I calculated the mean nearest-neighbour distance and Fermi velocity of 9 crystals of space group P3m1 with LDA, using SIESTA, and put the results in the table below. I didn't compute the mean atomic mass. It is simply worked out from the formula.

```
crystal   mean nearest-neighbour distance (Å)  mean atomic mass (u)  mean Fermi velocity (×10⁵ m/s)
VPbCO                                  1.9491                    72                           5.004
WSeS                                   2.4498                    98                           4.011
CoNiRu2                                2.4592                    80                           3.074
TiSeS                                  2.4643                    53                           3.702
CoCuRhIr                               2.5318                   104                           3.081
InNiSn                                 2.5694                    97                           7.043
ZnSiSb2                                2.5753                    84                           4.146
AgRh                                   2.6613                   105                           3.454
TaSbI                                  2.7810                   143                           4.252
```

- As a rough trend, the entries with a higher mean atomic mass also have a larger mean nearest-neighbour distance.
- It doesn't hold for every pair. For WSeS I get a mean atomic mass of 98 u and a mean nearest-neighbour distance of 2.4498 Å, for TiSeS a mean atomic mass of 53 u and a mean nearest-neighbour distance of 2.4643 Å, so WSeS has the higher mean atomic mass but its mean nearest-neighbour distance is smaller.
- Another exception is CoCuRhIr: its mean atomic mass is higher than that of ZnSiSb2 (104 u against 84 u), yet its mean nearest-neighbour distance is smaller (2.5318 Å against 2.5753 Å).
- The mean nearest-neighbour distance ranges from 1.9491 Å for VPbCO up to 2.7810 Å for TaSbI.